### Maximum shift of a host atom, outward shift of the neighbours and defect formation energy in a set of point defects in crystals that contain lead

I calculated the maximum shift of a host atom, outward shift of the neighbours and defect formation energy of 13 point defects in crystals that contain lead with PET-OMAD-S in UPET 0.3.1 and list the results in the table below.

| crystal | crystal structure | defect | max. shift of a host atom (Å) | mean outward shift of neighbours (Å) | defect formation energy (eV) |
|---|---|---|---|---|---|
| SiGe2Pb3 | P3m1 | Pb vacancy (next to 4 Ge), cell of 23 atoms | 2.989 | -0.876 | 0.7 |
| ZnPd6Pb | P4/mmm | Pd vacancy (site 2 of 2), cell of 31 atoms | 0.101 | -0.029 | 1.0 |
| CdPb5Te6 | C2/m | Pb vacancy (site 1 of 3), cell of 23 atoms | 0.247 | -0.054 | 1.6 |
| SnPbTeS | R3m | Sn vacancy, cell of 27 atoms | 0.203 | 0.049 | 1.0 |
| GePb4C3 | P-4m2 | C-on-Pb antisite (next to 2 C), cell of 32 atoms | 0.628 | -0.437 | -1.0 |
| Pb2TeSe | P4mm | Se vacancy, cell of 31 atoms | 0.449 | -0.002 | 2.1 |
| Ba2ScPbO6 | Fm-3m | Sc vacancy, cell of 39 atoms | 0.308 | 0.088 | 14.0 |
| CdPbSeS | R3m | Se vacancy, cell of 27 atoms | 0.337 | -0.081 | 2.1 |
| WMoPb2O8 | I-4 | Pb vacancy (site 2 of 2), cell of 23 atoms | 0.800 | 0.252 | 5.1 |
| CdPbTe2 | R-3m | Cd-on-Pb antisite, cell of 28 atoms | 0.133 | -0.130 | 0.3 |
| TiSnPb2O6 | P4mm | Pb-on-Sn antisite, cell of 40 atoms | 0.107 | 0.069 | 3.0 |
| Pb4Te3Se | R-3m | Se-on-Te antisite (site 2 of 2), cell of 32 atoms | 0.104 | -0.102 | -0.3 |
| Li4Mg2SnPb | R-3m | Li-on-Sn antisite, cell of 32 atoms | 0.047 | 0.046 | 1.4 |

The Sc vacancy in Ba2ScPbO6 shows the highest defect formation energy in the table, 14.0 eV, while the C-on-Pb antisite in GePb4C3 shows the lowest, -1.0 eV. In general, the defect formation energy is higher where the outward shift of the neighbours is larger, although the trend is not strict. Compare the Sn vacancy in SnPbTeS and the Se vacancy in CdPbSeS. The outward shift of the neighbours of the Sn vacancy in SnPbTeS is larger (0.049 Å against -0.081 Å), but its defect formation energy is lower (1.0 eV against 2.1 eV), contrary to the tendency. The Se-on-Te antisite in Pb4Te3Se is a further exception: its outward shift of the neighbours is larger than that of the Pb vacancy in SiGe2Pb3 (-0.102 Å against -0.876 Å), yet its defect formation energy is lower than that of the Pb vacancy in SiGe2Pb3 (-0.3 eV against 0.7 eV). I find a mean defect formation energy of 7.4 eV for the 3 crystals that contain oxygen, and of 0.9 eV for all others.